A table of minimum direct gaps for crystals that contain scandium

Below are 11 crystals that contain scandium with their minimum direct gaps, calculated with r2SCAN0 using VASP. Before the calculations, each structure was relaxed with r2SCAN. The mean atomic mass comes straight from the formula, not from the calculations.

<table>
<tr><th>crystal</th><th>structure</th><th>minimum direct gap (eV)</th><th>mean atomic mass (u)</th></tr>
<tr><td>Sc2AlN3</td><td>C2/m</td><td>2.54</td><td>26.5</td></tr>
<tr><td>ScVO4</td><td>Cmcm</td><td>5.67</td><td>26.6</td></tr>
<tr><td>KScTi2O6</td><td>Amm2</td><td>5.57</td><td>27.6</td></tr>
<tr><td>Sc2Zr2O7</td><td>Fd-3m</td><td>4.47</td><td>34.9</td></tr>
<tr><td>Sc2Sn2O7</td><td>Fd-3m</td><td>5.68</td><td>39.9</td></tr>
<tr><td>KScSn2O6</td><td>Amm2</td><td>5.04</td><td>41.7</td></tr>
<tr><td>LuYScAlO6</td><td>R3</td><td>7.48</td><td>43.2</td></tr>
<tr><td>BaSc2HfO6</td><td>P4/mmm</td><td>3.90</td><td>50.2</td></tr>
<tr><td>ScIn2N3</td><td>P3m1</td><td>2.55</td><td>52.8</td></tr>
<tr><td>KScHf2O6</td><td>Amm2</td><td>6.64</td><td>53.7</td></tr>
<tr><td>BaScGeF</td><td>P4/nmm</td><td>2.25</td><td>68.5</td></tr>
</table>

Of all entries, LuYScAlO6 has the largest minimum direct gap (7.48 eV) and BaScGeF the smallest minimum direct gap (2.25 eV). Sorting by minimum direct gap leaves the mean atomic mass scattered without a visible pattern. The mean minimum direct gap is 5.56 eV among the 8 crystals that contain oxygen and 2.45 eV among the others.